### Calculated elastic constant C33 and lattice parameter a of crystals of space group I4/mmm that contain bismuth

The values of elastic constant C33 and lattice parameter a in this table are calculated, not measured. They come from SevenNet-0 runs in SevenNet 0.13.0 for 6 crystals of space group I4/mmm that contain bismuth.

| crystal | C33 (GPa) | a (Å) |
|---|---|---|
| Bi2SeO2 | 110.68 | 3.9282 |
| CaLaBi | 62.70 | 4.6943 |
| SrVBi2 | 60.38 | 4.6040 |
| Sr4Bi2O | 57.54 | 5.0577 |
| SrCaBi | 53.29 | 5.0014 |
| NaYBi | 35.40 | 4.8757 |

Crystals with a higher elastic constant C33 mostly have a smaller lattice parameter a. The tendency has exceptions. Sr4Bi2O has a higher elastic constant C33 than NaYBi, at 57.54 GPa against 35.40 GPa. Yet its lattice parameter a is larger, at 5.0577 Å against 4.8757 Å.